### Gap between filled and empty levels and maximum shift of a host atom of point defects in crystals that contain sulfur

The values below are calculated with PBE+D3(BJ) in GPAW 26.7.0 and cover the gap between filled and empty levels and maximum shift of a host atom of 12 point defects in crystals that contain sulfur.

| crystal | crystal structure | defect | gap between filled and empty levels (eV) | max. shift of a host atom (Å) |
|---|---|---|---|---|
| GaInS2 | P-6m2 | S interstitial, cell of 33 atoms | 0.839 | 0.796 |
| GeS2 | P4_2/nmc | Ge-on-S antisite, cell of 24 atoms | 0.607 | 0.427 |
| WMo3Se3S5 | P3m1 | Se vacancy (site 2 of 3), cell of 35 atoms | 0.292 | 0.036 |
| Mo4Te2Se3S3 | P3m1 | Te-on-Se antisite (site 1 of 3), cell of 36 atoms | 0.269 | 0.073 |
| ZrSnSeS3 | P3m1 | Se vacancy, cell of 23 atoms | 0.196 | 0.639 |
| W4Te3S5 | Pm | Te vacancy (site 1 of 3), cell of 23 atoms | 0.154 | 0.165 |
| W4SeS7 | P3m1 | S vacancy (site 1 of 7), cell of 47 atoms | 0.043 | 0.049 |
| MoTeS | P3m1 | S-on-Te antisite (site 4 of 4), cell of 36 atoms | 0.000 | 0.072 |
| As2S3 | C2/m | As vacancy (6-fold site), cell of 29 atoms | 0.000 | 0.375 |
| Ga2In2Se3S | P3m1 | Li interstitial, cell of 33 atoms | 0.000 | 0.102 |
| SnSeS | P3m1 | Sn-on-Se antisite, cell of 27 atoms | 0.000 | 0.319 |
| Mo2Se3S | P3m1 | Se-on-Mo antisite (next to 6 Se), cell of 24 atoms | 0.000 | 0.211 |

The largest maximum shift of a host atom belongs to the S interstitial in GaInS2, with 0.796 Å. At the other end, the maximum shift of a host atom of the Se vacancy in WMo3Se3S5 is smallest, with 0.036 Å. Knowing the gap between filled and empty levels of a crystal here says little about its maximum shift of a host atom. Separating the 4 crystals that contain molybdenum from the rest gives mean values of maximum shift of a host atom of 0.098 Å and 0.359 Å, respectively.